## Table: elastic constant C13, transverse speed of sound and elastic constant C12 of crystals that contain tin

Below: elastic constant C13, transverse speed of sound and elastic constant C12 for 12 crystals that contain tin, as calculated with MACE-MPA-0 in MACE 0.3.16.

| crystal | structure | C13 (GPa) | transverse speed of sound (km/s) | C12 (GPa) |
|---|---|---|---|---|
| ZnSn4Te5 | I4/mmm | 15.9 | 1.7 | 31.7 |
| AgSnBi | R-3m | 23.0 | 1.0 | 26.1 |
| MgHgSn2As4 | I-4 | 40.4 | 1.5 | 42.5 |
| Y2InSn5 | I4/mmm | 48.3 | 1.7 | 30.3 |
| CaMoSnO6 | P312 | 53.7 | 3.0 | 111.1 |
| SnSb2O6 | P-31m | 55.0 | 2.5 | 102.0 |
| Si6SnC | R3m | 56.6 | 2.9 | 46.8 |
| CuPdSn2 | P-3m1 | 57.5 | 1.6 | 79.9 |
| NaSn2BiO6 | R3 | 60.8 | 2.9 | 97.0 |
| Hf3Sn3N8 | R-3m | 88.6 | 3.0 | 116.0 |
| CaSc2SnO6 | R3 | 88.8 | 3.9 | 119.1 |
| Nb3SnPb2O9 | P4/mmm | 138.3 | 2.5 | 135.0 |

The table showed a tendency for the transverse speed of sound to be higher in crystals whose elastic constant C12 was higher. Against this tendency, the transverse speed of sound of Nb3SnPb2O9 (2.5 km/s) was lower than that of CaMoSnO6 (3.0 km/s), even though Nb3SnPb2O9 had the higher elastic constant C12 (135.0 GPa against 111.1 GPa). The comparison of MgHgSn2As4 with Y2InSn5 likewise gave an exception. With 42.5 GPa, MgHgSn2As4 had the higher elastic constant C12 (30.3 GPa for Y2InSn5), but its transverse speed of sound (1.5 km/s) was lower than that of Y2InSn5 (1.7 km/s). Averaged over the 5 crystals that contain oxygen, the transverse speed of sound was 3.0 km/s, against 1.9 km/s for the rest. The transverse speed of sound was highest for CaSc2SnO6 (3.9 km/s) and lowest for AgSnBi (1.0 km/s).